**Crystals of space group Cm: volume per atom and density**

Here are the volume per atom and density of 10 crystals of space group Cm, as obtained from PBEsol calculations with VASP.

```
crystal       volume per atom (Å³)  density (g/cm³)
CsSrI3                      51.712            3.861
Al2Ga3Sb3As2                26.273            4.919
In4HgSb4Se                  33.651            6.049
Si3GeSnPb3                  29.121            6.395
ZnGaAuSe3                   23.599            6.673
La2Ga11In                   20.117            6.837
La4B2N2O3                   14.196            6.947
Ni8Si5Ge3                   12.308            6.981
Hg3SeS2                     26.662            7.732
Al4Ni4CuIr                  11.986            8.291
```

The extremes of the volume per atom are CsSrI3 at 51.712 Å³ and Al4Ni4CuIr at 11.986 Å³. The density and the volume per atom tend to move in opposite directions in this table. Hg3SeS2 and La2Ga11In go against this: the density of Hg3SeS2 is higher (7.732 g/cm³ against 6.837 g/cm³), yet its volume per atom is larger (26.662 Å³ against 20.117 Å³). Although the atoms in Hg3SeS2 take up more room, Hg3SeS2 has the higher density because its atoms are heavier on average, 124 u compared with 83 u for La2Ga11In. Since density is mean atomic mass over volume per atom, that accounts for it fully. Calculations of this kind do not show whether all of these crystals can be made, and some of them exist only on paper.